Below are 15 crystals that contain scandium with their bulk modulus and elastic constant C11. The values come from calculations with MACE-MPA-0, run in MACE.

```
crystal   structure  bulk modulus (GPa)  C11 (GPa)
ScAgSi        P-62m                  99     172.03
Sc2BiIO4     P4/mmm                  84     148.21
Sc2Ti2O7      Fd-3m                 192     367.48
ScSn3As4      Pm-3m                  73     160.70
LuSc2N3       P-3m1                 196     407.95
ScZnTl     P6_3/mmc                  75     140.66
Sc2O3          R-3c                 163     299.05
YScInN3        I4mm                 145     330.65
YScP2        P4/mmm                  95     178.54
Sc5FeSb3   P6_3/mcm                  65     133.13
ScTaGeO       P-6m2                 152     232.26
Cs2KScH6      Fm-3m                  17      37.40
YScV2O6       P-3m1                 160     240.07
LaSc2BO6        R32                 116     209.20
ScAlN2         P3m1                 162     266.51
```

The elastic constant C11 ranges from 37.40 GPa for Cs2KScH6 to 407.95 GPa for LuSc2N3. Crystals with a higher bulk modulus mostly have a higher elastic constant C11 too. An exception is YScV2O6. It has a higher bulk modulus than YScInN3 (160 GPa and 145 GPa), yet a lower elastic constant C11 (240.07 GPa and 330.65 GPa). Of these crystals, 3 contain nitrogen. Their mean elastic constant C11 is 335.04 GPa, against 193.23 GPa for the others.